For 15 crystals that contain arsenic, the formation energy and minimum optical phonon frequency were calculated with MACE 0.3.16 at the MACE-MPA-0 level and are given in the table.

| crystal | structure | formation energy (eV/atom) | min. optical phonon at Γ (cm⁻¹) |
|---|---|---|---|
| Ag2As2Te3S3 | Cm | 0.00 | 13 |
| Al2Ga2Sb3As | R3m | -0.20 | 41 |
| Ga3InBiAs3 | Amm2 | -0.20 | 40 |
| Mg7MnAs4 | P-42m | -0.22 | -62 |
| Ga3In4As5P2 | R3m | -0.25 | 27 |
| GaCuAsBr | I2_12_12_1 | -0.26 | 16 |
| MgSiAsP | I2_12_12_1 | -0.37 | 101 |
| Ga3As2P | Cm | -0.38 | 70 |
| Ga3AlAs4 | P3m1 | -0.39 | 49 |
| Cs4ZnAsP | R3m | -0.39 | 23 |
| Al2GaAs3 | P3m1 | -0.44 | 62 |
| Nb2AsP | Cc | -0.81 | 120 |
| Sc2Ru2AsP | P-6 | -1.03 | -52 |
| AuSn2AsO6 | Pmm2 | -1.10 | -213 |
| Al4AsPO3 | P-6m2 | -1.15 | -322 |

The minimum optical phonon frequency ranges from -322 cm⁻¹ for Al4AsPO3 to 120 cm⁻¹ for Nb2AsP. Comparing the formation energy with the minimum optical phonon frequency for these crystals gives no clear relation.

Negative entries in the phonon table represent imaginary frequencies, which show that the structure is not stable in the form given.